# Calculated volume per atom and density for crystals of space group Cm that contain arsenic

The table below lists the volume per atom and density of 10 crystals of space group Cm that contain arsenic, all calculated with MACE-MPA-0 in MACE.

```
crystal,volume per atom (Å³),density (g/cm³)
AlGa3As2P2,22.2,4.2
AlInAsP,24.8,4.1
AlIn2Sb2As,31.7,5.0
Ga6Sb5As,28.8,5.3
Ga3InSb2AsP,27.3,5.1
AlGa4As5,23.6,4.8
Ta3Nb3As2P4,16.2,9.4
In6Sb2AsP3,30.0,5.1
Al6Sb5As,28.7,4.1
Al3Ga5As8,23.5,4.5
```

If we take only the 6 crystals that contain aluminium, we find a mean density of 4.5 g/cm³, compared with 6.2 g/cm³ for all others. We looked for a link between the volume per atom and the density in this table and found none that is clear. The density follows directly from two numbers: the mean atomic mass and the volume per atom. Their ratio, with mass in u and volume in Å³, times 1.6605 is the density in g/cm³.